### Lattice parameter a and maximum zone-centre phonon frequency without LO shift of crystals with the cubic Laves structure

The table lists lattice parameter a and maximum zone-centre phonon frequency without LO shift for 9 crystals with the cubic Laves structure. We compute every value with PBE, running GPAW.

```json
[
  {"crystal": "TaBe2", "a (Å)": 6.530, "max. phonon at Γ, no LO shift (cm⁻¹)": 631.18},
  {"crystal": "HfNi2", "a (Å)": 6.930, "max. phonon at Γ, no LO shift (cm⁻¹)": 345.85},
  {"crystal": "ScNi2", "a (Å)": 6.911, "max. phonon at Γ, no LO shift (cm⁻¹)": 323.70},
  {"crystal": "LaAl2", "a (Å)": 8.151, "max. phonon at Γ, no LO shift (cm⁻¹)": 312.43},
  {"crystal": "MgZn2", "a (Å)": 7.365, "max. phonon at Γ, no LO shift (cm⁻¹)": 265.23},
  {"crystal": "ZrZn2", "a (Å)": 7.384, "max. phonon at Γ, no LO shift (cm⁻¹)": 263.40},
  {"crystal": "LiAg2", "a (Å)": 7.806, "max. phonon at Γ, no LO shift (cm⁻¹)": 240.24},
  {"crystal": "CaPt2", "a (Å)": 7.717, "max. phonon at Γ, no LO shift (cm⁻¹)": 211.14},
  {"crystal": "Ga2Pb", "a (Å)": 8.256, "max. phonon at Γ, no LO shift (cm⁻¹)": 183.45}
]
```

The table shows a clear tendency. Crystals whose maximum zone-centre phonon frequency without LO shift is higher mostly have a lattice parameter a that is smaller. Not every pair follows it. LaAl2 has a maximum zone-centre phonon frequency without LO shift of 312.43 cm⁻¹ and ZrZn2 one of 263.40 cm⁻¹, but the lattice parameter a of LaAl2 is 8.151 Å, which is larger than the 7.384 Å of ZrZn2.